## Computed density and density of states near the Fermi level of crystals that contain indium

The table below lists 11 crystals that contain indium with their density and density of states near the Fermi level. All of these values come from LDA calculations run in CP2K. LDA usually gives volumes slightly smaller than measured, and so densities slightly too high.

```
crystal,density (g/cm³),DOS within 0.2 eV of the Fermi level (states/eV per atom)
InNi2Ag (Heusler),10.3,0.570
InAg3 (P-3m1),10.3,0.288
InBi (wurtzite),7.4,0.049
GaIn (Aem2),6.7,0.221
AlIn2AsN2 (Imm2),5.9,0.034
GaIn3P4 (I-43m),5.9,0.373
InB3As2N2 (P3m1),5.6,0.060
AlIn3P4 (I-43m),5.4,0.363
InGeSbS4 (I-4m2),4.9,0.111
AlInPI (P4mm),4.8,0.329
Ca2InSb (Amm2),4.7,0.671
```

Knowing the density of a crystal here doesn't let you guess its density of states near the Fermi level. There is no clear pattern between them. The density of states near the Fermi level spans from 0.034 states/eV per atom for AlIn2AsN2 up to 0.671 states/eV per atom for Ca2InSb.